**Formation energy, lattice parameter a and maximum atomic spin moment in a set of crystals of space group I4_1/amd that contain oxygen**

The following table holds calculated values. It gives the formation energy, lattice parameter a and maximum atomic spin moment for 11 crystals of space group I4_1/amd that contain oxygen. The calculations used PBE+U in VASP 6.6.1.

```
crystal   formation energy (eV/atom)  a (Å)  max. spin moment of an atom (μB)
LaVO4                          -3.23  7.536                              0.00
Mn2Re2O7                       -1.89  7.207                              4.64
YVO4                           -3.21  7.205                              0.00
Sc2Cr2O7                       -2.84  6.890                              2.07
Mg2VO4                         -2.81  6.038                              0.99
Cr2SbO5                        -1.91  5.895                              3.18
FeAl2O4                        -2.91  5.862                              3.71
CdNi2O4                        -1.10  5.847                              1.29
Ni2SbO5                        -1.26  5.776                              1.69
Ni2AsO5                        -1.36  5.569                              1.66
Ni2PO5                         -1.86  5.359                              1.65
```

Crystals with a higher formation energy mostly have a smaller lattice parameter a. Compare Mn2Re2O7 with FeAl2O4. The formation energy is higher for Mn2Re2O7 (-1.89 eV/atom against -2.91 eV/atom). The lattice parameter a is larger for Mn2Re2O7 (7.207 Å against 5.862 Å). This runs against the tendency. Likewise, CdNi2O4 has a higher formation energy than Ni2PO5, with -1.10 eV/atom against -1.86 eV/atom. Despite this, the lattice parameter a of CdNi2O4 is larger than that of Ni2PO5, with 5.847 Å against 5.359 Å. Mn2Re2O7 has a formation energy of -1.89 eV/atom, close to the -1.86 eV/atom of Ni2PO5. Its lattice parameter a of 7.207 Å is clearly apart from the 5.359 Å of Ni2PO5.